## Comparing crystals of space group Fd-3m by effective hole mass, lattice parameter a and density

Here are 14 crystals of space group Fd-3m, each with its effective hole mass, lattice parameter a and density as calculated using r2SCAN in VASP.

```json
[
  {"crystal": "La2Sn2O7", "hole mass (mₑ)": 1.04, "a (Å)": 10.73, "density (g/cm³)": 6.74},
  {"crystal": "Hf2Sb2O7", "hole mass (mₑ)": 1.78, "a (Å)": 10.54, "density (g/cm³)": 8.09},
  {"crystal": "SnS2", "hole mass (mₑ)": 0.88, "a (Å)": 10.43, "density (g/cm³)": 4.28},
  {"crystal": "TaAgO3", "hole mass (mₑ)": 1.13, "a (Å)": 10.43, "density (g/cm³)": 7.88},
  {"crystal": "La2Ti2O7", "hole mass (mₑ)": 0.68, "a (Å)": 10.43, "density (g/cm³)": 5.69},
  {"crystal": "NaTaO3", "hole mass (mₑ)": 1.30, "a (Å)": 10.42, "density (g/cm³)": 5.92},
  {"crystal": "LiTaO3", "hole mass (mₑ)": 1.31, "a (Å)": 10.33, "density (g/cm³)": 5.69},
  {"crystal": "Sc2Sn2O7", "hole mass (mₑ)": 1.00, "a (Å)": 10.13, "density (g/cm³)": 5.61},
  {"crystal": "Y2Ge2O7", "hole mass (mₑ)": 1.59, "a (Å)": 9.93, "density (g/cm³)": 5.91},
  {"crystal": "VAgO3", "hole mass (mₑ)": 0.79, "a (Å)": 9.87, "density (g/cm³)": 5.71},
  {"crystal": "In2Ge2O7", "hole mass (mₑ)": 1.87, "a (Å)": 9.75, "density (g/cm³)": 6.97},
  {"crystal": "Y2Si2O7", "hole mass (mₑ)": 1.49, "a (Å)": 9.62, "density (g/cm³)": 5.17},
  {"crystal": "Hf3N4", "hole mass (mₑ)": 0.65, "a (Å)": 9.02, "density (g/cm³)": 10.72},
  {"crystal": "Si3N4", "hole mass (mₑ)": 0.75, "a (Å)": 7.73, "density (g/cm³)": 4.03}
]
```

As far as this table goes, the effective hole mass and the density seem to be unrelated. The effective hole mass spans the range from 0.65 mₑ for Hf3N4 to 1.87 mₑ for In2Ge2O7. The 11 crystals that contain oxygen have a mean effective hole mass of 1.27 mₑ, against 0.76 mₑ for the rest.